Table of outward shift of the neighbours and maximum gap near the Fermi level for point defects in crystals that contain sulfur

Using VASP 6.6.1 with rev-vdW-DF2, outward shift of the neighbours and maximum gap near the Fermi level were calculated for 9 point defects in crystals that contain sulfur. The table gives the results.

```
crystal,crystal structure,defect,mean outward shift of neighbours (Å),max. gap near the Fermi level (eV)
Hg2SO4,P2/c,"O vacancy (site 1 of 2), cell of 27 atoms",-0.32,2.040
Sb4Se3S3,Pm,"S vacancy (site 2 of 6), cell of 39 atoms",-0.26,0.801
NbReW2S8,Pmm2,"S vacancy (site 4 of 4), cell of 23 atoms",-0.04,0.472
WSeS,P-6m2,"S vacancy, cell of 23 atoms",-0.04,0.256
TaReMo2S8,Pmm2,"S vacancy (site 2 of 4), cell of 23 atoms",-0.03,0.464
PdPtSe2S2,P-1,"Se-on-S antisite (next to 2 Pd and 1 S), cell of 24 atoms",0.05,0.317
ZnSnSeS,R3m,"Se-on-S antisite, cell of 28 atoms",0.07,0.776
ZnIn2S4,R3m,"In-on-Zn antisite, cell of 28 atoms",0.11,0.703
W2TeS3,P3m1,"Te-on-W antisite (next to 6 S), cell of 24 atoms",0.14,0.507
```

The maximum gap near the Fermi level and the outward shift of the neighbours do not follow each other in any clear way here. Between the O vacancy in Hg2SO4 (-0.32 Å) and the Te-on-W antisite in W2TeS3 (0.14 Å) lies the whole spread of outward shift of the neighbours in this table.